I ran PET-OMat-S calculations in UPET for 10 crystals that contain silver, and the table gives the resulting bulk modulus and volume per atom.

| crystal | structure | bulk modulus (GPa) | volume per atom (Å³) |
|---|---|---|---|
| AlCu4Ag3 | Pmm2 | 113.2 | 14.44 |
| AgPt7 | Fm-3m | 223.8 | 15.74 |
| AgMo7 | C2/m | 224.8 | 15.95 |
| Al4AgAu2Pt | P2_1 | 104.9 | 17.15 |
| AgPd3Sn | R3m | 100.3 | 17.67 |
| Sc2HfNbAg4 | Pmm2 | 95.7 | 19.32 |
| Ag2Cl | CdI2 type | 52.1 | 20.04 |
| Al3InAg4Se8 | C2 | 49.5 | 26.17 |
| InAgSeS | Cc | 47.0 | 26.99 |
| MnCuAgSiTe4 | I-4 | 45.3 | 29.25 |

Crystals with a higher bulk modulus tend to have a smaller volume per atom, although the trend is not strict. One departure from the trend: AgMo7 has a higher bulk modulus than AlCu4Ag3 (224.8 GPa versus 113.2 GPa), while its volume per atom is larger (15.95 Å³ versus 14.44 Å³). The highest bulk modulus in the table belongs to AgMo7 (224.8 GPa), and the lowest to MnCuAgSiTe4 (45.3 GPa).